### Density and volume per atom across a set of crystals that contain fluorine

Using VASP with PBE, the density and volume per atom were calculated for 14 crystals that contain fluorine, and the results are collected in the table below. In general, PBE slightly overestimates volumes, which means the densities it gives are slightly too low.

```
crystal            density (g/cm³)  volume per atom (Å³)
GaSeF (Amm2)                   3.6                 26.09
Rb2NbTlF6 (Fm-3m)              4.5                 21.70
La2AlF (P4/mmm)                5.0                 27.10
TiClF (P6_3mc)                 3.2                 17.91
SnF3 (P4mm)                    5.1                 14.27
NaF (I4mm)                     2.7                 12.99
Ta3F2 (R-3c)                  12.6                 15.35
YPdF5 (I-4m2)                  5.5                 12.43
HfCl4F (P4/mmm)                4.2                 22.13
SiF (P6_3/mmc)                 2.9                 13.57
LaF2 (CdI2 type)               4.8                 20.50
InH2F3 (P-4m2)                 5.1                  9.44
TlF (rock salt)                8.1                 22.88
LiSnF4 (P4/mmm)                2.7                 20.60
```

Comparing the volume per atom with the density does not show a clear pattern in this table. The relation used here is that density is mean atomic mass over volume per atom. When these are expressed in u and Å³, the ratio times 1.6605 gives the density in g/cm³.